### Calculated volume per atom, maximum zone-centre phonon frequency without LO shift and minimum optical phonon frequency of crystals that contain germanium

We compute the volume per atom, maximum zone-centre phonon frequency without LO shift and minimum optical phonon frequency of 6 crystals that contain germanium with PBEsol, using GPAW, and collect the results in the table below. Unlike the other columns, the mean atomic mass is not a calculated result. It follows from the formula alone.

```
crystal    structure  mean atomic mass (u)  volume per atom (Å³)  max. phonon at Γ, no LO shift (cm⁻¹)  min. optical phonon at Γ (cm⁻¹)
SiGePb          C2/m                   103                  26.8                                 405.6                            33.32
Ge4Te3Se          Pm                    94                  25.2                                 167.4                            51.50
ZnGeAs2        I-42d                    72                  22.4                                 271.4                            66.16
CaAlGe         P-6m2                    47                  22.4                                 376.8                            38.40
Ge2SnS3         P3m1                    60                  20.6                                 255.0                            49.73
Si2GeSnC2       Imm2                    45                  14.7                                 845.3                            90.83
```

With 26.8 Å³, SiGePb reaches the largest volume per atom of the set. Si2GeSnC2 marks the other end with 14.7 Å³. A higher mean atomic mass mostly goes with a larger volume per atom in this set. Compared with CaAlGe, Ge2SnS3 has a higher mean atomic mass (60 u against 47 u), yet a smaller volume per atom (20.6 Å³ against 22.4 Å³), contrary to the trend.